# Overview of density and volume per atom in crystals that contain vanadium

The values of density and volume per atom shown here for 11 crystals that contain vanadium come from SevenNet-l3i5 calculations carried out in SevenNet. The mean atomic mass is not a calculated result. It follows directly from the chemical formula.

```
crystal            density (g/cm³)  volume per atom (Å³)  mean atomic mass (u)
V4CN3 (P3m1)                  4.87                 10.98                  32.2
VO2 (fluorite)                5.09                  9.03                  27.6
VSnO4 (Cmmm)                  5.66                 11.43                  38.9
VInC2 (P3m1)                  5.74                 13.72                  47.4
VAlCu4O6 (F222)               5.95                  9.96                  35.7
VWO5 (Cc)                     6.36                 11.74                  45.0
Ti3Nb2V2N7 (R3m)              6.44                  9.75                  37.8
Ta3VO10 (Pm)                  6.49                 13.78                  53.8
VCr (CsCl type)               6.87                 12.43                  51.5
HfVCu2O4 (P4/mmm)             8.27                 10.55                  52.6
VWC (P3m1)                   11.44                 11.95                  82.3
```

The volume per atom ranges from 9.03 Å³ for VO2 up to 13.78 Å³ for Ta3VO10. On the whole, crystals with a higher mean atomic mass also have a larger volume per atom, though the trend is not strict. This does not hold for HfVCu2O4 and VWO5. The mean atomic mass of HfVCu2O4 is higher (52.6 u against 45.0 u), but its volume per atom of 10.55 Å³ is smaller than the 11.74 Å³ of VWO5.